The table lists the mean nearest-neighbour distance, band gap and density of 9 crystals that contain sulfur, calculated with AM05 in Quantum ESPRESSO 7.5.

| crystal | mean nearest-neighbour distance (Å) | band gap (eV) | density (g/cm³) |
|---|---|---|---|
| Lu2SO2 (P-3m1) | 2.296 | 3.00 | 9.4 |
| CsKS (P4/nmm) | 3.228 | 2.39 | 3.1 |
| Hg3S2Cl2 (I2_13) | 2.546 | 2.05 | 6.6 |
| BaAg2S2 (P-3m1) | 2.717 | 0.91 | 6.0 |
| PbS (rock salt) | 2.963 | 0.30 | 7.6 |
| ScS (rock salt) | 2.574 | 0.00 | 3.8 |
| SiS2 (Fd-3m) | 2.111 | 0.00 | 1.3 |
| CdPbSeS (P4/mmm) | 2.877 | 0.00 | 7.4 |
| Cu2PbS2 (I4/mmm) | 2.513 | 0.00 | 7.7 |

Averaged over the 3 crystals that contain lead, the band gap is 0.10 eV. For the remaining crystals it is 1.39 eV. In this table, band gap and density show no clear relation.